Calculated maximum shift of a host atom and outward shift of the neighbours for point defects in crystals that contain molybdenum

For 13 point defects in crystals that contain molybdenum, maximum shift of a host atom and outward shift of the neighbours were calculated with PET-MAD-S 1.6+D3(BJ) using UPET. The results are tabulated below.

```
crystal      crystal structure                                                     defect  max. shift of a host atom (Å)  mean outward shift of neighbours (Å)
WMoSe2S2                  P3m1                 Se vacancy (site 1 of 4), cell of 35 atoms                            0.1                                 0.092
Mo2SeS3                   P3m1                  S vacancy (site 2 of 3), cell of 23 atoms                            0.1                                 0.056
WMo3Se2S6                 Pmm2  S-on-Mo antisite (next to 2 S and 4 Se), cell of 24 atoms                            0.1                                 0.061
WMoS4                    P-6m2                         W-on-Mo antisite, cell of 24 atoms                            0.0                                -0.003
Mo2Se3S                   P3m1                Mo vacancy (next to 6 Se), cell of 23 atoms                            0.1                                -0.046
Mo4Te2Se3S3                 Pm                 Mo vacancy (site 1 of 4), cell of 23 atoms                            0.5                                 0.054
MoSeS                    P-6m2          Se-on-Mo antisite (next to 6 S), cell of 24 atoms                            0.1                                 0.107
WMo3Se4S4                   Pm           Se-on-S antisite (site 2 of 4), cell of 24 atoms                            0.0                                 0.031
MgMoH2O5                   P-1                               Mg vacancy, cell of 35 atoms                            2.4                                -0.050
KMo3Se3                 P6_3/m                               Mo vacancy, cell of 27 atoms                            0.2                                -0.039
Mo4Te3SeS4                  Pm                 Te vacancy (site 3 of 3), cell of 23 atoms                            0.1                                 0.004
WMoTe2SeS                   Cm           Mo-on-W antisite (site 2 of 2), cell of 24 atoms                            0.0                                 0.005
W3MoSe7S                  P3m1                 Se vacancy (site 7 of 7), cell of 35 atoms                            0.1                                -0.020
```

Across these crystals, the outward shift of the neighbours gives no clear indication of the maximum shift of a host atom. The outward shift of the neighbours ranges from -0.050 Å for the Mg vacancy in MgMoH2O5 to 0.107 Å for the Se-on-Mo antisite in MoSeS.